### Calculated minimum direct gaps of crystals that contain oxygen

The table below holds 13 crystals that contain oxygen. Its columns give the minimum direct gaps. The values come from calculations with revPBE in VASP. The crystal structures were relaxed beforehand with PBEsol. The mean atomic mass is not a calculated result. It follows directly from the formula.

```
crystal             mean atomic mass (u)  minimum direct gap (eV)
HfSiO4 (Cmmm)                      45.10                    1.886
ScAl2BiO6 (R3)                     40.39                    3.093
Ti3GeO8 (P2)                       28.69                    2.546
Al2O3 (R-3c)                       20.39                    6.173
LaTaO4 (P2_1/c)                    63.98                    3.631
CuAuRe2O8 (I-4)                    63.41                    0.779
ZnGa2O4 (spinel)                   38.40                    2.839
ScNbO4 (P-4m2)                     33.64                    2.230
Ga2O3 (R-3c)                       37.49                    3.056
TiO2 (rutile)                      26.62                    1.904
TiO2 (Pbcn)                        26.62                    2.734
HfSnO4 (P2_1/m)                    60.20                    2.845
SrHf2PbO6 (P4/mmm)                 74.78                    3.285
```

Compare the minimum direct gap with the mean atomic mass. No clear pattern connects the two in this table. The minimum direct gap of ZnGa2O4 is 2.839 eV, and that of HfSnO4 is 2.845 eV. These are close. The mean atomic mass is not: 38.40 u for ZnGa2O4, 60.20 u for HfSnO4.